### Computed density and volume per atom across crystals of space group R3m that contain antimony

Here are 12 crystals of space group R3m that contain antimony, with their density and volume per atom as calculated with LDA using the unnamed code. Unlike the other columns, the mean atomic mass needs no calculation, since the formula alone fixes it.

| crystal | density (g/cm³) | volume per atom (Å³) | mean atomic mass (u) |
|---|---|---|---|
| BiSbSe3 | 7.2 | 26.25 | 113.5 |
| GaInSb2 | 5.8 | 30.60 | 107.0 |
| AlGa4In3Sb8 | 5.6 | 29.98 | 101.5 |
| Ga3InSb4 | 5.8 | 29.13 | 101.4 |
| GaInSbAs | 5.7 | 27.70 | 95.3 |
| Al3Ga4InSb8 | 5.2 | 28.68 | 90.5 |
| Al3InSb4 | 4.8 | 29.67 | 85.4 |
| GaAlSb2 | 5.0 | 28.08 | 85.1 |
| Al2InBSb4 | 5.1 | 26.91 | 83.3 |
| InB3Sb4 | 6.3 | 20.82 | 79.3 |
| GaIn3SbP3 | 5.2 | 25.35 | 78.6 |
| Ga3InSbP3 | 4.9 | 22.71 | 67.3 |

By and large, the larger the volume per atom, the higher the mean atomic mass. Al3InSb4 and BiSbSe3 go against this tendency. Al3InSb4 has the larger volume per atom (29.67 Å³ against 26.25 Å³), yet its mean atomic mass is lower than that of BiSbSe3: 85.4 u compared with 113.5 u. On average, the volume per atom comes to 28.66 Å³ for the 5 crystals that contain aluminium, and to 26.08 Å³ for the rest.

One known tendency of LDA is to give slightly smaller volumes than measured, and hence slightly high densities.